## Calculated elastic constant C33 and lattice parameter c for crystals of space group R-3 that contain oxygen

The following values of elastic constant C33 and lattice parameter c were obtained by calculation for 9 crystals of space group R-3 that contain oxygen. All calculations used r2SCAN as implemented in the unnamed plane-wave code.

```
crystal    C33 (GPa)    c (Å)
La2MnNiO6      304.9  13.1987
La2MnZnO6      294.4  13.2656
NaNbO3         102.4  15.5426
Li2NbSbO6      290.1  13.7084
CaLa2MnO6      235.7  13.4950
TiNiO3         287.3  13.7254
Ba2SrRuO6      152.6  14.5284
HfNiO3         250.3  13.8979
Ca2ScBiO6      155.1  14.0449
```

- The data indicate that a smaller lattice parameter c is usually found alongside a higher elastic constant C33.
- Compared with CaLa2MnO6, TiNiO3 has a higher elastic constant C33, 287.3 GPa against 235.7 GPa. Its lattice parameter c, however, is larger: 13.7254 Å against 13.4950 Å.
- Of all entries, La2MnNiO6 has the highest elastic constant C33 (304.9 GPa) and NaNbO3 the lowest (102.4 GPa).
- Of the crystals listed, 3 contain nickel. Their mean elastic constant C33 is 280.8 GPa, while that of the others is 205.1 GPa.